Crystals that contain phosphorus: computed transverse speed of sound, Poisson's ratio, density and Young's modulus

Using the unnamed code at the PBE level, we obtain the transverse speed of sound, Poisson's ratio, density and Young's modulus of 12 crystals that contain phosphorus, listed in the table. Volumes from PBE tend to be slightly larger than measured values, so the densities are slightly too low.

```
crystal               transverse speed of sound (km/s)  Poisson's ratio  density (g/cm³)  Young's modulus (GPa)
NbP (rock salt)                                    3.5             0.30             6.31                    205
Ga7Sb3As3P (P1)                                    2.6             0.23             5.11                     85
Ga7Sb3As2P2 (P1)                                   2.7             0.23             5.00                     91
Ga7Sb3AsP3 (R3)                                    2.8             0.23             4.89                     95
Ga3InAs2P2 (Fmm2)                                  2.9             0.24             4.72                     99
AlIn2AsP2 (P3m1)                                   2.8             0.28             4.28                     83
LiZnP (half-Heusler)                               3.8             0.18             3.61                    121
Al4SbAs2P (Amm2)                                   3.3             0.25             3.50                     94
Al2Ga2AsP3 (Fmm2)                                  3.7             0.24             3.48                    116
Al6As5P (Cm)                                       3.5             0.25             3.41                    103
CaBe2AsP (C2/m)                                    4.1             0.22             3.23                    129
GaAlP2 (P-4m2)                                     3.9             0.25             3.15                    122
```

NbP has the highest density in the table (6.31 g/cm³), and GaAlP2 has the lowest density (3.15 g/cm³). Crystals with a higher density mostly have a lower transverse speed of sound. NbP departs from this tendency. Its density is higher than that of AlIn2AsP2 (6.31 g/cm³ against 4.28 g/cm³), but its transverse speed of sound is higher (3.5 km/s against 2.8 km/s). The 5 crystals that contain aluminium have a mean density of 3.56 g/cm³, and the others have one of 4.70 g/cm³.